Point defects in crystals that contain lithium: change in volume per atom, maximum gap near the Fermi level and distance to the site's neighbours

The change in volume per atom, maximum gap near the Fermi level and distance to the site's neighbours given here for 11 point defects in crystals that contain lithium are computed values. They come from PBE calculations carried out with GPAW 26.7.0.

```
crystal	crystal structure	defect	change in volume (%)	max. gap near the Fermi level (eV)	mean distance to neighbours (Å)
LiBr	I4/mmm	S-doped, +2% biaxial strain in the (001) plane, cell of 32 atoms	0.1	4.1	2.67
KLiTe	P4/nmm	I-doped, −1% biaxial strain in the (001) plane, cell of 24 atoms	4.6	2.1	3.03
Li4AgCl5	R-3m	Hg-doped, cell of 30 atoms	3.8	1.9	3.00
KNaLi2Se2	P4mm	Br-doped, cell of 24 atoms	6.2	1.9	2.74
Li2CdGeSe4	I-42m	In-doped, cell of 40 atoms	0.8	1.1	2.67
Li6NiCl8	Fm-3m	8.33% Zn	0.4	1.0	2.49
LiH	rock salt	Pd-doped, cell of 54 atoms	1.1	0.8	1.97
Li3Sb	Fm-3m	4.17% Pb	4.5	0.7	2.92
LiGaS2	R3m	Pb-doped, cell of 28 atoms	7.9	0.5	2.78
Na2LiSc3S6	P2/m	Sb-doped, cell of 24 atoms	2.6	0.4	2.76
NaLi2AgS2	P-4m2	Zn-doped, cell of 24 atoms	1.5	0.4	2.70
```

Crystals with a larger distance to the site's neighbours tend to have a larger change in volume per atom. The trend is not strict. Hg-doped Li4AgCl5 and Br-doped KNaLi2Se2 run against this trend. Hg-doped Li4AgCl5 has the larger distance to the site's neighbours (3.00 Å against 2.74 Å). Yet its change in volume per atom is smaller, at 3.8 % against 6.2 %. The distance to the site's neighbours of Pb-doped LiGaS2 (2.78 Å) is close to that of Sb-doped Na2LiSc3S6 (2.76 Å). The change in volume per atom, however, is 7.9 % for Pb-doped LiGaS2 and 2.6 % for Sb-doped Na2LiSc3S6. Of all crystals listed, Pb-doped LiGaS2 has the largest change in volume per atom (7.9 %). S-doped LiBr has the smallest change in volume per atom (0.1 %).